We calculate the mean nearest-neighbour distance and density of states at the Fermi level of 6 films with (001) faces with PBEsol, using GPAW 26.7.0, and collect the results in the table below.

| crystal | crystal structure | film | mean nearest-neighbour distance (Å) | DOS at the Fermi level (states/eV per atom) |
|---|---|---|---|---|
| BaSi(001) | Cmcm | 16.4 Å | 2.88 | 0.420 |
| Ta2NbGe6(001) | C222 | 13.5 Å | 2.61 | 0.709 |
| TaSi2(001) | I4/mmm | 16.3 Å | 2.60 | 0.314 |
| TiCu(001) | P4/nmm | 11.7 Å | 2.56 | 1.256 |
| NiCu(001) | P4/nmm | 21.1 Å | 2.45 | 1.302 |
| CoB(001) | Pnma | 5.8 Å | 1.89 | 0.835 |

The density of states at the Fermi level ranges from 0.314 states/eV per atom for TaSi2(001) up to 1.302 states/eV per atom for NiCu(001). The mean nearest-neighbour distance and the density of states at the Fermi level mostly move in opposite directions: where the mean nearest-neighbour distance is larger, the density of states at the Fermi level is usually lower. BaSi(001) does not fit this tendency: its mean nearest-neighbour distance is larger than that of TaSi2(001) (2.88 Å against 2.60 Å), yet its density of states at the Fermi level is higher, 0.420 states/eV per atom against 0.314 states/eV per atom.